Crystals of space group I4/m, density, elastic constant C13 and transverse speed of sound

Calculated values of the density, elastic constant C13 and transverse speed of sound follow for 8 crystals of space group I4/m. The method is PBEsol, and the program is the unnamed code.

\begin{tabular}{lrrr}
\hline
crystal & density (g/cm³) & C13 (GPa) & transverse speed of sound (km/s) \\
\hline
Au4W & 19.44 & 187.37 & 1.4 \\
Cu4W & 11.86 & 167.27 & 1.8 \\
TaAg4 & 12.21 & 135.42 & 1.8 \\
Sn4S5 & 4.92 & 29.58 & 2.1 \\
Ba2AgSbO6 & 6.92 & 81.98 & 2.4 \\
Ru4W & 14.11 & 260.40 & 3.5 \\
ThAl4C4 & 5.78 & 82.38 & 4.3 \\
Mg4VO5 & 4.01 & 84.13 & 5.4 \\
\hline
\end{tabular}

In the table, Ru4W has the highest elastic constant C13, at 260.40 GPa, and Sn4S5 has the lowest elastic constant C13, at 29.58 GPa. In most cases, a crystal whose density is higher also has a higher elastic constant C13. Compare Ba2AgSbO6 with Mg4VO5: the density is 6.92 g/cm³ and 4.01 g/cm³, so Ba2AgSbO6 has the higher density. The elastic constant C13 of Ba2AgSbO6 (81.98 GPa) is nevertheless lower than that of Mg4VO5 (84.13 GPa).